Crystals of space group P4mm that contain platinum: mean nearest-neighbour distance, density of states near the Fermi level, formation energy and Fermi velocity

The mean nearest-neighbour distance, density of states near the Fermi level, formation energy and Fermi velocity given here for 16 crystals of space group P4mm that contain platinum are computed values. They come from PBE calculations carried out with VASP 6.6.1.

```
crystal	mean nearest-neighbour distance (Å)	DOS within 0.2 eV of the Fermi level (states/eV per atom)	formation energy (eV/atom)	mean Fermi velocity (×10⁵ m/s)
PtRhRu2	2.6692	1.14	-0.0030	4.66
PtRuSiGe	2.5718	0.40	-0.2874	4.44
Zr2ZnPt	2.8279	0.62	-0.5683	4.06
Hf2ZnPt	2.8046	0.59	-0.5809	3.94
NiPtRu2	2.6287	1.25	0.0167	3.67
ZrTaZnPt	2.8144	0.95	-0.3338	3.65
HfTaZnPt	2.8232	0.92	-0.3261	3.64
TiPtRuW	2.6006	0.82	-0.2996	3.25
CoNiPdPt	2.6417	1.18	-0.0342	3.19
Ti2ZnPt	2.7070	0.62	-0.5374	3.19
Mn2ZnPt	2.6408	0.61	-0.1004	3.14
CoNi2Pt	2.5211	1.33	-0.0184	2.75
MnCoPtRu	2.5758	1.10	0.0010	2.69
MnCoPdPt	2.5490	1.31	-0.0489	2.43
TaCoPtRu	2.6231	1.04	-0.1568	2.26
MnCoNiPt	2.4868	1.46	-0.0186	1.94
```

- Of all crystals listed, NiPtRu2 has the highest formation energy (0.0167 eV/atom). Hf2ZnPt has the lowest formation energy (-0.5809 eV/atom).
- Sorting by formation energy roughly sorts the crystals by density of states near the Fermi level as well. Where the formation energy is higher, the density of states near the Fermi level is usually higher.
- Mn2ZnPt and ZrTaZnPt run against this trend. Mn2ZnPt has the higher formation energy (-0.1004 eV/atom against -0.3338 eV/atom). Yet its density of states near the Fermi level is lower, at 0.61 states/eV per atom against 0.95 states/eV per atom.
- Consider Ti2ZnPt -0.5374 eV/atom, Zr2ZnPt -0.5683 eV/atom, Hf2ZnPt -0.5809 eV/atom. Here one element is replaced by the next one down its group, and the formation energy decreases every time.